### Band gap, density and lattice parameter a of crystals of space group P4/m that contain tin

Calculated quantities: band gap, density and lattice parameter a. Set: 7 crystals of space group P4/m that contain tin. Method: PBEsol. Program: VASP.

| crystal | band gap (eV) | density (g/cm³) | a (Å) |
|---|---|---|---|
| Cs2GeSnI6 | 0.163 | 4.7 | 8.382 |
| Cs2ZnSnI6 | 0.455 | 4.9 | 8.129 |
| HfTi5Sn4 | 0.000 | 7.7 | 7.346 |
| Cs2SnPbI6 | 0.739 | 4.9 | 8.562 |
| Cs2GeSnCl6 | 0.497 | 3.6 | 7.570 |
| Ni4CuSn5 | 0.000 | 9.1 | 7.180 |
| Cs2BaSnI6 | 1.506 | 4.3 | 8.720 |

- On the whole, lattice parameter a follows band gap. Entries with a larger band gap mostly show a larger lattice parameter a.
- The tendency does not hold for Cs2GeSnCl6 compared with Cs2GeSnI6. Although the band gap of Cs2GeSnCl6 is larger (0.497 eV against 0.163 eV), its lattice parameter a, 7.570 Å, is smaller than the 8.382 Å of Cs2GeSnI6.
- Splitting the table into the 4 crystals that contain iodine and the remainder gives mean lattice parameters a of 8.448 Å and 7.365 Å, respectively.
- The largest value of lattice parameter a is found for Cs2BaSnI6, the smallest for Ni4CuSn5. The two values are 8.720 Å and 7.180 Å.

Band gaps calculated with PBEsol are usually smaller than measured ones.